For 17 crystals of three elements, the table gives mean nearest-neighbour distance and density as calculated with r2SCAN+D3(BJ) in VASP 6.6.1. The mean atomic mass is not a calculated result but follows from the formula.

```json
[
  {"crystal": "Ga3SbTe6", "structure": "R3m", "mean nearest-neighbour distance (Å)": 2.8233, "mean atomic mass (u)": 110, "density (g/cm³)": 6.5},
  {"crystal": "HfSnSe4", "structure": "P-3m1", "mean nearest-neighbour distance (Å)": 2.6859, "mean atomic mass (u)": 102, "density (g/cm³)": 6.6},
  {"crystal": "ZrTe2S", "structure": "P2_1/m", "mean nearest-neighbour distance (Å)": 2.7128, "mean atomic mass (u)": 95, "density (g/cm³)": 6.1},
  {"crystal": "Zr3TeSe5", "structure": "P3m1", "mean nearest-neighbour distance (Å)": 2.7119, "mean atomic mass (u)": 88, "density (g/cm³)": 5.6},
  {"crystal": "In3SbP2", "structure": "P3m1", "mean nearest-neighbour distance (Å)": 2.5872, "mean atomic mass (u)": 88, "density (g/cm³)": 5.2},
  {"crystal": "Sn2Se3S", "structure": "Cm", "mean nearest-neighbour distance (Å)": 2.6490, "mean atomic mass (u)": 84, "density (g/cm³)": 5.5},
  {"crystal": "Si2Te3S", "structure": "P1", "mean nearest-neighbour distance (Å)": 2.3336, "mean atomic mass (u)": 79, "density (g/cm³)": 3.9},
  {"crystal": "Zr2Se3S", "structure": "Cm", "mean nearest-neighbour distance (Å)": 2.6238, "mean atomic mass (u)": 75, "density (g/cm³)": 5.0},
  {"crystal": "As4SeO", "structure": "Pc", "mean nearest-neighbour distance (Å)": 2.2273, "mean atomic mass (u)": 66, "density (g/cm³)": 5.4},
  {"crystal": "ZnSn7O8", "structure": "Pmm2", "mean nearest-neighbour distance (Å)": 2.1580, "mean atomic mass (u)": 64, "density (g/cm³)": 6.2},
  {"crystal": "ZrBrN", "structure": "Pmmn", "mean nearest-neighbour distance (Å)": 2.3460, "mean atomic mass (u)": 62, "density (g/cm³)": 4.8},
  {"crystal": "HfMo3S8", "structure": "P-6m2", "mean nearest-neighbour distance (Å)": 2.4363, "mean atomic mass (u)": 60, "density (g/cm³)": 5.3},
  {"crystal": "ZnCdO2", "structure": "P3m1", "mean nearest-neighbour distance (Å)": 2.0140, "mean atomic mass (u)": 52, "density (g/cm³)": 6.3},
  {"crystal": "InBN2", "structure": "R3", "mean nearest-neighbour distance (Å)": 1.6287, "mean atomic mass (u)": 38, "density (g/cm³)": 5.2},
  {"crystal": "GaB2N3", "structure": "P-6m2", "mean nearest-neighbour distance (Å)": 1.6224, "mean atomic mass (u)": 22, "density (g/cm³)": 3.4},
  {"crystal": "AlB7P8", "structure": "Fmm2", "mean nearest-neighbour distance (Å)": 1.8800, "mean atomic mass (u)": 22, "density (g/cm³)": 2.1},
  {"crystal": "KNO3", "structure": "R3m", "mean nearest-neighbour distance (Å)": 1.5614, "mean atomic mass (u)": 20, "density (g/cm³)": 2.3}
]
```

In most cases, the crystals with the higher density also have the higher mean atomic mass. ZnCdO2 and In3SbP2 run against this: ZnCdO2 has the higher density (6.3 g/cm³ against 5.2 g/cm³), yet its mean atomic mass is lower (52 u against 88 u).

Volume per atom explains the result: 28.3 Å³ for In3SbP2 and 13.9 Å³ for ZnCdO2. Since density is mean atomic mass over this volume, In3SbP2 is less dense despite its heavier atoms. Averaged over the 3 crystals that contain boron, the density is 3.6 g/cm³, against 5.3 g/cm³ for the others.